Calculations with PBE in CP2K give the densities of states near the Fermi level listed below for 6 crystals of space group P6_3mc that contain carbon. The crystal structures had been relaxed with PBEsol before these calculations. The column of mean atomic mass requires no calculation, as it is determined by the formula.

| crystal | DOS within 0.2 eV of the Fermi level (states/eV per atom) | mean atomic mass (u) |
|---|---|---|
| TaSiC2 | 0.3 | 58 |
| GeSn2C | 0.2 | 81 |
| MoSiC2 | 0.3 | 37 |
| NbSiC2 | 0.4 | 36 |
| TiTaC2 | 0.4 | 63 |
| WSiC2 | 0.5 | 59 |

In this set of crystals, the mean atomic mass does not follow the density of states near the Fermi level in any recognizable way. Of all crystals listed, WSiC2 has the highest density of states near the Fermi level (0.5 states/eV per atom), while GeSn2C has the lowest (0.2 states/eV per atom).